For 8 films with (010) faces, the surface energy, ionisation energy, electron affinity and minimum direct gap shown below come from calculations with PBE, run in VASP.

```
crystal            crystal structure    film  surface energy (J/m²)  ionisation energy (eV)  electron affinity (eV)  minimum direct gap (eV)
TiSnPb2O6(010)                  Amm2   8.0 Å                   0.51                   5.343                   3.129                     2.33
GaAlN2(010)                   Pmc2_1  11.0 Å                   1.62                   5.741                   3.639                     2.22
AlGa2N3(010)                    Imm2   4.8 Å                   1.81                   5.353                   4.116                     1.80
YAl3N4(010)                       Cm   4.9 Å                   1.40                   4.337                   2.825                     1.54
Ga3AlN4(010)                      Cm   4.8 Å                   1.86                   5.511                   4.157                     1.35
Ca4TeCI2(010)                   C2/m   8.3 Å                   0.42                   3.187                   2.257                     0.94
Ga2InN3(010)                      Cm  15.0 Å                   1.40                   5.238                   4.526                     0.72
Al3Ga2Sb3As2(010)                 Cm   6.4 Å                   0.57                   4.958                   4.756                     0.41
```

Looking at surface energy alone, Ga3AlN4(010) leads with 1.86 J/m², and Ca4TeCI2(010) trails with 0.42 J/m². By and large, the higher the ionisation energy, the higher the surface energy.

The tendency has exceptions, among them TiSnPb2O6(010) and YAl3N4(010). Although the ionisation energy of TiSnPb2O6(010) is higher, at 5.343 eV against 4.337 eV, its surface energy is lower: 0.51 J/m² against 1.40 J/m². Although TiSnPb2O6(010) and AlGa2N3(010) share nearly the same ionisation energy (5.343 eV and 5.353 eV), they differ clearly in surface energy, with 0.51 J/m² and 1.81 J/m².